Maximum shift of a host atom and defect formation energy in point defects in crystals that contain nitrogen, computed values

Below are 12 point defects in crystals that contain nitrogen. We calculated their maximum shift of a host atom and defect formation energy with PBEsol, using Quantum ESPRESSO.

```json
[
  {"crystal": "TiVCN", "crystal structure": "P4/mmm", "defect": "N-on-C antisite, cell of 32 atoms", "max. shift of a host atom (Å)": 0.094, "defect formation energy (eV)": -1.6},
  {"crystal": "NbMo3CN3", "crystal structure": "P3m1", "defect": "Nb-on-Mo antisite (site 1 of 3), cell of 32 atoms", "max. shift of a host atom (Å)": 0.056, "defect formation energy (eV)": -1.6},
  {"crystal": "ZrN", "crystal structure": "NiAs type", "defect": "O interstitial, cell of 37 atoms", "max. shift of a host atom (Å)": 0.264, "defect formation energy (eV)": -0.6},
  {"crystal": "Zr3N2", "crystal structure": "R-3c", "defect": "B interstitial, cell of 31 atoms", "max. shift of a host atom (Å)": 0.124, "defect formation energy (eV)": -0.5},
  {"crystal": "B3PN2", "crystal structure": "Cm", "defect": "B vacancy (site 1 of 6), cell of 35 atoms", "max. shift of a host atom (Å)": 0.268, "defect formation energy (eV)": -0.5},
  {"crystal": "Al2PN", "crystal structure": "R3m", "defect": "N interstitial, −1.5% biaxial strain in the (0001) plane, cell of 29 atoms", "max. shift of a host atom (Å)": 1.048, "defect formation energy (eV)": -0.3},
  {"crystal": "HfNb2CN2", "crystal structure": "P-3m1", "defect": "Nb-on-Hf antisite, cell of 24 atoms", "max. shift of a host atom (Å)": 0.080, "defect formation energy (eV)": 1.5},
  {"crystal": "InN", "crystal structure": "I4/mmm", "defect": "N vacancy, −2.4% biaxial strain in the (001) plane, cell of 31 atoms", "max. shift of a host atom (Å)": 0.053, "defect formation energy (eV)": 1.8},
  {"crystal": "ZrTi2N3", "crystal structure": "I4/mmm", "defect": "Ti vacancy, cell of 29 atoms", "max. shift of a host atom (Å)": 0.151, "defect formation energy (eV)": 3.1},
  {"crystal": "ZrTiN2", "crystal structure": "R-3m", "defect": "N interstitial, cell of 29 atoms", "max. shift of a host atom (Å)": 0.651, "defect formation energy (eV)": 3.6},
  {"crystal": "AlGa4InN6", "crystal structure": "P3m1", "defect": "N vacancy (site 4 of 6), cell of 35 atoms", "max. shift of a host atom (Å)": 0.109, "defect formation energy (eV)": 3.8},
  {"crystal": "Zr2HfCN2", "crystal structure": "P3m1", "defect": "Zr vacancy (next to 6 N), cell of 23 atoms", "max. shift of a host atom (Å)": 0.105, "defect formation energy (eV)": 3.9}
]
```

The N vacancy in InN has the smallest maximum shift of a host atom of all entries. The N interstitial in Al2PN has the largest maximum shift of a host atom. The maximum shift of a host atom does not tell you much about the defect formation energy here. We see no clear trend.

The defects are neutral. Their energies are for atoms exchanged with the pure elements.